Crystals that contain beryllium compared by bulk modulus, longitudinal speed of sound and shear modulus

This table holds 15 crystals that contain beryllium. Each row gives the bulk modulus, longitudinal speed of sound and shear modulus, calculated with PET-OMat-S in UPET.

```
crystal        structure  bulk modulus (GPa)  longitudinal speed of sound (km/s)  shear modulus (GPa)
BeHg2S3             Imm2                  59                               3.784                 24.0
Zn4Be2TeSe3S2         Cm                  60                               4.717                 32.2
LiBeBi            P4/nmm                  35                               2.933                 15.7
ZrBe12            I4/mmm                 118                              10.047                123.7
ZnBeGe2N4            I-4                 173                               7.736                114.4
BeSO4                I-4                  34                               6.006                 38.3
Zn2Be2SeS3          P3m1                  73                               5.799                 38.5
Be4SeS3            P-43m                  88                               7.690                 62.1
MgBeCd2S4           P3m1                  57                               4.669                 15.4
BeSiAs2            I-42d                  76                               6.116                 55.1
BeAl2SiP4          I-42m                  85                               8.244                 56.7
Be2AlGaIr4          R-3m                 236                               5.135                111.2
BeCdSeS               Cm                  61                               4.654                 28.0
Ta3BeGa             Cmmm                 173                               4.721                 92.4
MgBe3Te4           P-43m                  48                               4.229                 25.4
```

The table shows a trend. The longitudinal speed of sound is usually higher in crystals whose shear modulus is higher. An exception is Be2AlGaIr4 against BeSiAs2: Be2AlGaIr4 has the higher shear modulus of the two (111.2 GPa against 55.1 GPa), yet its longitudinal speed of sound of 5.135 km/s is lower than that of BeSiAs2 (6.116 km/s). Ta3BeGa and BeSO4 also break the trend. Ta3BeGa has the higher shear modulus, 92.4 GPa against 38.3 GPa. Yet its longitudinal speed of sound is lower than that of BeSO4, 4.721 km/s against 6.006 km/s. LiBeBi shows the lowest longitudinal speed of sound, 2.933 km/s. ZrBe12 shows the highest, 10.047 km/s.